## Density of states near the Fermi level and work function for a set of films with (11-20) faces

Calculations with r2SCAN+rVV10, performed in VASP, provide the density of states near the Fermi level and work function of the 20 films with (11-20) faces gathered in the following table. All calculations start from crystal structures that were first relaxed with r2SCAN.

```
crystal         crystal structure    film  DOS within 0.2 eV of the Fermi level (states/eV per atom)  work function (eV)
ZnCuTe2(11-20)               P3m1   4.1 Å                                                        0.5               5.473
MoB2(11-20)                P6/mmm   7.6 Å                                                        0.6               5.325
SiGe2C(11-20)                P3m1   5.3 Å                                                        0.6               5.235
PdTeSe(11-20)                P3m1   5.9 Å                                                        0.3               5.161
PtRu(11-20)               WC type   6.8 Å                                                        1.4               5.093
FePdTe2(11-20)              P-3m1   8.0 Å                                                        0.7               4.893
Al3NiPt(11-20)               P3m1   6.2 Å                                                        0.4               4.783
PdTe(11-20)             NiAs type  10.4 Å                                                        0.6               4.766
GaInTe2(11-20)               R-3m   8.5 Å                                                        0.4               4.755
Si3C(11-20)                  P3m1  10.1 Å                                                        0.1               4.686
TaN(11-20)                WC type  13.2 Å                                                        0.4               4.677
MoP(11-20)                WC type   9.6 Å                                                        0.8               4.659
ScAuSi(11-20)               P-6m2   6.3 Å                                                        0.5               4.467
HfBe2(11-20)               P6/mmm   7.5 Å                                                        0.9               4.454
ZrTi2(11-20)                P-6m2  11.7 Å                                                        1.4               4.421
HfB2(11-20)                P6/mmm   9.4 Å                                                        0.4               4.382
Al3Ir(11-20)                 R-3m   8.6 Å                                                        0.4               4.369
MgZr(11-20)                  R-3m  10.6 Å                                                        0.9               3.466
YB2(11-20)                 P6/mmm  11.5 Å                                                        0.4               3.035
Y2C(11-20)                   R-3m  10.7 Å                                                        0.8               2.863
```

There is no evident connection here between the work function and the density of states near the Fermi level. The work function ranges from 2.863 eV for Y2C(11-20) to 5.473 eV for ZnCuTe2(11-20).